Elemental crystals: calculated Fermi velocity and density of states near the Fermi level

Below are the Fermi velocity and density of states near the Fermi level for 7 elemental crystals. All values come from PBEsol calculations that I ran in PySCF. All structures used here had already been relaxed with r2SCAN.

| crystal | structure | mean Fermi velocity (×10⁵ m/s) | DOS within 0.2 eV of the Fermi level (states/eV per atom) |
|---|---|---|---|
| Al | fcc | 15.0 | 0.38 |
| In | I4/mmm | 15.8 | 0.41 |
| W | bcc | 8.0 | 0.45 |
| Sn | bcc | 15.2 | 0.57 |
| Pb | bcc | 13.6 | 0.58 |
| Ru | hcp | 7.0 | 0.73 |
| Ta | bcc | 5.9 | 1.35 |

Fermi velocity and density of states near the Fermi level broadly move in opposite directions. Most crystals with a higher Fermi velocity have a lower density of states near the Fermi level. I find that In and Al break the tendency. In has the higher Fermi velocity (15.8 ×10⁵ m/s to 15.0 ×10⁵ m/s), while its density of states near the Fermi level, 0.41 states/eV per atom, is higher than that of Al, 0.38 states/eV per atom. In has the highest Fermi velocity in the table, at 15.8 ×10⁵ m/s, and Ta the lowest Fermi velocity, at 5.9 ×10⁵ m/s.